## Calculated mean nearest-neighbour distance, surface energy and ionisation energy of films that contain niobium

This table gives calculated values, not measured ones: the mean nearest-neighbour distance, surface energy and ionisation energy of 8 films that contain niobium, obtained with LDA in VASP.

| crystal | crystal structure | film | mean nearest-neighbour distance (Å) | surface energy (J/m²) | ionisation energy (eV) |
|---|---|---|---|---|---|
| ScNbCo2Sb2(11-20) | R3m | 8.3 Å | 2.434 | 2.05 | 4.4 |
| Li2TaNbN4(010) | C2/m | 7.6 Å | 2.012 | 2.42 | 4.6 |
| NaNbO3(11-20) | R3c | 10.8 Å | 1.954 | 1.17 | 6.9 |
| Li2NbBiO6(11-20) | R-3 | 7.7 Å | 1.916 | 1.33 | 7.3 |
| LiNbO3(0001) | R-3 | 13.9 Å | 1.911 | 0.38 | 7.0 |
| NbAlO4(010) | Cmmm | 6.5 Å | 1.868 | 0.56 | 7.4 |
| Nb2O5(010) | Pmmn | 12.8 Å | 1.868 | 0.86 | 6.0 |
| TaNbO5(100) | Pmn2_1 | 7.6 Å | 1.868 | 0.82 | 6.8 |

- The surface energy ranges from 0.38 J/m² for LiNbO3(0001) to 2.42 J/m² for Li2TaNbN4(010).
- Crystals with a larger mean nearest-neighbour distance mostly have a higher surface energy as well.
- The tendency does not hold between LiNbO3(0001) and Nb2O5(010): the mean nearest-neighbour distance is 1.911 Å for LiNbO3(0001) and 1.868 Å for Nb2O5(010), but the surface energy is 0.38 J/m² for LiNbO3(0001) and 0.86 J/m² for Nb2O5(010), so LiNbO3(0001) has the lower surface energy.
- Li2NbBiO6(11-20) and LiNbO3(0001) have nearly the same mean nearest-neighbour distance (1.916 Å and 1.911 Å) but clearly different values of the surface energy (1.33 J/m² and 0.38 J/m²).